The minimum direct gaps of crystals that contain zinc

The table collects calculated minimum direct gaps for 12 crystals that contain zinc. The method was PBEsol+D3, and the program GPAW. Before these calculations, the structures were relaxed with r2SCAN. The column for mean atomic mass is included for comparison. It is fixed by the formula rather than obtained from the calculations. The calculations leave open whether each of these crystals can be made, and some of them have so far existed only on paper.

```
crystal,structure,minimum direct gap (eV),mean atomic mass (u)
MgZnO2,P3m1,1.71,30.42
Zn4Te3Se,P-4m2,0.99,90.41
ZnInPTe,R3m,0.41,84.69
MgZn2CdO4,Amm2,0.67,41.43
Mg2ZnO3,P-3m1,3.19,27.00
ZnInAsTe,R3m,0.18,95.68
Zn2CdHgS4,P3m1,0.58,71.50
Zn2PHO5,P-1,3.44,26.97
ZnBeS2,R3m,3.11,34.63
Zn4TeSeS2,P3m1,0.21,66.53
Mg3ZnSn2O8,R-3m,1.31,35.98
MgZnSe2,R3m,1.55,61.91
```

The largest minimum direct gap in the table belongs to Zn2PHO5, at 3.44 eV, and the smallest to ZnInAsTe, at 0.18 eV. On the whole, the minimum direct gap is smaller where the mean atomic mass is higher, though the tendency is not without exceptions. An exception is Zn4Te3Se: its mean atomic mass is higher than that of Zn4TeSeS2 (90.41 u against 66.53 u), yet its minimum direct gap is larger (0.99 eV against 0.21 eV). If we separate the 4 crystals that contain tellurium from the rest, we find a mean minimum direct gap of 0.45 eV for them and of 1.95 eV for the others.